Calculated band gaps of crystals of space group Fmm2

I ran r2SCAN calculations in VASP 6.6.1 for 7 crystals of space group Fmm2, and the table below gives the band gaps that came out of them. Before these calculations, the structures were relaxed with PBE. I included the mean atomic mass, though it comes from the formula alone and not from the calculations.

\begin{tabular}{lrr}
\hline
crystal & mean atomic mass (u) & band gap (eV) \\
\hline
Si3Ge & 39.22 & 0.339 \\
W3Si5Ge & 84.95 & 0.000 \\
Ba2Ir2N3F3 & 75.81 & 0.000 \\
Cs2SnI3Br3 & 111.66 & 0.831 \\
K2SnI3Br3 & 90.81 & 0.734 \\
Rb2SnI3Br3 & 101.12 & 0.762 \\
Na2SnI3Br3 & 87.23 & 0.835 \\
\hline
\end{tabular}

The mean atomic mass follows the band gap fairly well, in the sense that crystals whose band gap is larger mostly have a higher mean atomic mass too. Not every pair fits, though. Na2SnI3Br3 has a band gap of 0.835 eV and Rb2SnI3Br3 one of 0.762 eV, so Na2SnI3Br3 is the one with the larger band gap, and still its mean atomic mass of 87.23 u is lower than the 101.12 u of Rb2SnI3Br3.